The table below lists the shear modulus, elastic constant C11 and longitudinal speed of sound of 11 crystals that contain beryllium. All values were calculated with PET-MAD-S 1.6 in UPET 0.3.1.

| crystal | structure | shear modulus (GPa) | C11 (GPa) | longitudinal speed of sound (km/s) |
|---|---|---|---|---|
| K4BeAsP | R3m | 8.1 | 33 | 3.910 |
| MgBeCd2Te4 | P3m1 | 14.8 | 59 | 3.442 |
| BeCd3SeS3 | P3m1 | 12.8 | 68 | 4.072 |
| MgZn2BeTe4 | P3m1 | 21.7 | 75 | 3.852 |
| BeHgS2 | P3m1 | 29.4 | 93 | 4.303 |
| Zn6BeHgS8 | P3m1 | 31.6 | 114 | 5.056 |
| Be2SiSnAs4 | I-4 | 49.0 | 116 | 5.372 |
| Zn2BeS3 | P3m1 | 41.4 | 139 | 6.086 |
| ZnBeS2 | P3m1 | 45.3 | 143 | 6.524 |
| Zn3Be2SeS4 | I-4m2 | 43.8 | 146 | 5.963 |
| Be2C | antifluorite | 221.8 | 539 | 13.857 |

As a rough trend, the longitudinal speed of sound is higher for crystals whose elastic constant C11 is higher. MgBeCd2Te4 and K4BeAsP go against this tendency. MgBeCd2Te4 has the higher elastic constant C11 of the two (59 GPa against 33 GPa), but its longitudinal speed of sound (3.442 km/s) is lower than that of K4BeAsP (3.910 km/s).